### Maximum atomic spin moment and mean nearest-neighbour distance of films that contain nickel

The maximum atomic spin moment and mean nearest-neighbour distance reported here for 15 films that contain nickel are calculated values. I obtained them with LDA, as implemented in Quantum ESPRESSO, and list them in the table.

```
crystal	crystal structure	film	max. spin moment of an atom (μB)	mean nearest-neighbour distance (Å)
Mg3Ni2O5(110)	–	8 Å, Ni at the surface	0.4	1.849
FeNiB2(010)	Amm2	8.4 Å	1.4	1.910
ZnNi2O3(110)	–	9 Å, Zn at the surface	0.0	1.996
FeCoNi(100)	Imm2	4.8 Å	2.7	2.341
Fe4Ni3Ru2(10-10)	–	10 Å, Ru at the surface	2.3	2.346
Al2Fe4Ni3(10-10)	–	10 Å, Al at the surface	2.2	2.349
FeNi4(001)	Immm	6.1 Å	2.5	2.351
MnFe2Ni(110)	P4/mmm	3.4 Å	2.8	2.388
Ni6Pt(100)	C2/m	9.9 Å	0.8	2.400
NiPd(10-10)	R-3m	4.6 Å	0.9	2.400
FeNi3(111)	Cu3Au type	6.0 Å	2.8	2.409
Fe3CoNiPd(010)	Amm2	5.3 Å	2.9	2.417
CoNi2CuPt2(001)	–	12 Å, Co at the surface	1.8	2.475
Ni2CuPt2Ir(001)	–	12 Å, Ir at the surface	0.4	2.502
CoNi2Pd3(100)	C2/m	12.8 Å	2.0	2.504
```

Knowing the mean nearest-neighbour distance of a crystal here gives no clear indication of its maximum atomic spin moment. I find a clear difference in maximum atomic spin moment between Ni2CuPt2Ir(001) and CoNi2Pd3(100), 0.4 μB against 2.0 μB, even though their mean nearest-neighbour distances are close at 2.502 Å and 2.504 Å. At 2.504 Å, the mean nearest-neighbour distance of CoNi2Pd3(100) is the largest in the table. The smallest mean nearest-neighbour distance, 1.849 Å, belongs to Mg3Ni2O5(110).